The values of maximum atomic spin moment and maximum gap near the Fermi level shown here for 6 point defects in crystals that contain tin come from LDA calculations carried out in the unnamed plane-wave code.

\begin{tabular}{lrrrr}
\hline
crystal & crystal structure & defect & max. spin moment of an atom (μB) & max. gap near the Fermi level (eV) \\
\hline
Cd2SnO4 & Pbam & Al-doped, cell of 28 atoms & 0.15 & 0.79 \\
Si3SnC4 & P-43m & Al-doped, cell of 64 atoms & 0.04 & 1.67 \\
TiTl4SnF12 & P-3m1 & Pb-doped, cell of 36 atoms & 0.13 & 2.62 \\
BaSrTiSnO6 & Pmm2 & O vacancy (next to 1 Ti), cell of 29 atoms & 0.32 & 2.65 \\
Hf2SiSnO8 & I-4m2 & Hf vacancy (4-fold site), cell of 23 atoms & 0.46 & 2.83 \\
Sr2HfSnO6 & C2/m & Sr vacancy, cell of 29 atoms & 0.16 & 4.36 \\
\hline
\end{tabular}

The maximum atomic spin moment ranges from 0.04 μB for Al-doped Si3SnC4 up to 0.46 μB for the Hf vacancy in Hf2SiSnO8. A larger maximum gap near the Fermi level tends to go with a larger maximum atomic spin moment, although not in every case. One exception is Al-doped Si3SnC4 against Al-doped Cd2SnO4: Al-doped Si3SnC4 has the larger maximum gap near the Fermi level (1.67 eV against 0.79 eV), yet its maximum atomic spin moment is smaller, at 0.04 μB compared with 0.15 μB. The maximum gap near the Fermi level of Pb-doped TiTl4SnF12 and of the O vacancy in BaSrTiSnO6 is nearly identical, at 2.62 eV and 2.65 eV, yet the maximum atomic spin moment is 0.13 μB for Pb-doped TiTl4SnF12 and 0.32 μB for the O vacancy in BaSrTiSnO6.